Values of maximum gap near the Fermi level and maximum atomic spin moment in point defects in crystals that contain oxygen

All values in the table were calculated with LDA using CP2K. They cover the maximum gap near the Fermi level and maximum atomic spin moment of 15 point defects in crystals that contain oxygen. The crystal structures had been relaxed beforehand with PBEsol.

```
crystal,crystal structure,defect,max. gap near the Fermi level (eV),max. spin moment of an atom (μB)
ScFeBi2O6,R3,"Cd-doped, cell of 30 atoms",0.482,4.06
FeBO3,R-3c,"B-on-Fe antisite, cell of 40 atoms",0.787,4.02
FePO3,R3m,"P vacancy, cell of 39 atoms",0.364,3.92
TiGeO4,Cmmm,"Ge vacancy, cell of 23 atoms",1.414,1.03
SnO2,P4_2/mnm,"N-doped, −0.8% biaxial strain in the (001) plane, cell of 24 atoms",0.686,0.93
Sc2O3,P-3m1,11.1% N,2.574,0.71
ZnGa4CdO8,F-43m,"Ni-doped, cell of 28 atoms",0.494,0.71
MgTiB2O6,R-3,"B vacancy, cell of 39 atoms",2.478,0.63
AlBiO3,R3c,"Sn-doped, cell of 40 atoms",1.158,0.53
TiO2,P4_2/mnm,"F interstitial, cell of 25 atoms",0.829,0.49
SiO2,Pna2_1,25% Sb,3.248,0.46
ZrSiO4,Imm2,"25% Sb, −1.5% biaxial strain in the (110) plane",2.842,0.45
Mg2TiGeO6,R3,"Mg-on-Ge antisite, cell of 40 atoms",3.194,0.26
ZrO2,P4_2/nmc,"Zn-doped, cell of 24 atoms",3.734,0.25
ZrZnO3,R3c,"Zr vacancy, cell of 39 atoms",3.782,0.00
```

Crystals with a larger maximum gap near the Fermi level tend to have a smaller maximum atomic spin moment. Sc2O3 with 11.1% N and the F interstitial in TiO2 do not follow this: Sc2O3 with 11.1% N has the larger maximum gap near the Fermi level (2.574 eV against 0.829 eV), but its maximum atomic spin moment is larger (0.71 μB against 0.49 μB). The Ge vacancy in TiGeO4 versus Ni-doped ZnGa4CdO8 is a further counterexample: the maximum gap near the Fermi level is larger for the Ge vacancy in TiGeO4 (1.414 eV against 0.494 eV), whereas the maximum atomic spin moment is larger for the Ge vacancy in TiGeO4 (1.03 μB against 0.71 μB).